## Table of degree of spin polarisation near the Fermi level and formation energy for crystals that contain iron

The values of degree of spin polarisation near the Fermi level and formation energy shown here for 13 crystals that contain iron come from PBEsol calculations carried out in CP2K. The mean atomic mass was worked out from the formula of each crystal, not from the calculations.

| crystal | structure | degree of spin polarisation (%) | formation energy (eV/atom) | mean atomic mass (u) |
|---|---|---|---|---|
| AlGaFe4B4 | Cmmm | 4.09 | -0.3505 | 36 |
| FeRu | R-3m | 4.72 | 0.1792 | 78 |
| Zn2FeW | P4/mmm | 6.57 | 0.1814 | 93 |
| AlFe2B2 | Cmmm | 8.23 | -0.4117 | 32 |
| MnFeCo2Ni4 | Pmm2 | 20.11 | -0.0739 | 58 |
| FeSe | NiAs type | 41.98 | -0.0868 | 67 |
| Fe2Ni5Pt | Cmmm | 55.76 | -0.1360 | 75 |
| La2AlFeO6 | P4/mmm | 56.81 | -2.8748 | 46 |
| FeNi | R-3m | 58.17 | -0.0054 | 57 |
| MnFeNiPt | P4mm | 70.72 | -0.0736 | 91 |
| FeCo2Ni | C2/m | 70.83 | 0.0470 | 58 |
| GaFe | CsCl type | 74.82 | -0.0453 | 63 |
| AlFe2Mo | Heusler | 84.57 | -0.1501 | 59 |

AlFe2Mo has the highest degree of spin polarisation near the Fermi level in the table, at 84.57 %, while AlGaFe4B4 has the lowest degree of spin polarisation near the Fermi level, at 4.09 %. There is no clear trend linking the mean atomic mass to the degree of spin polarisation near the Fermi level in this set.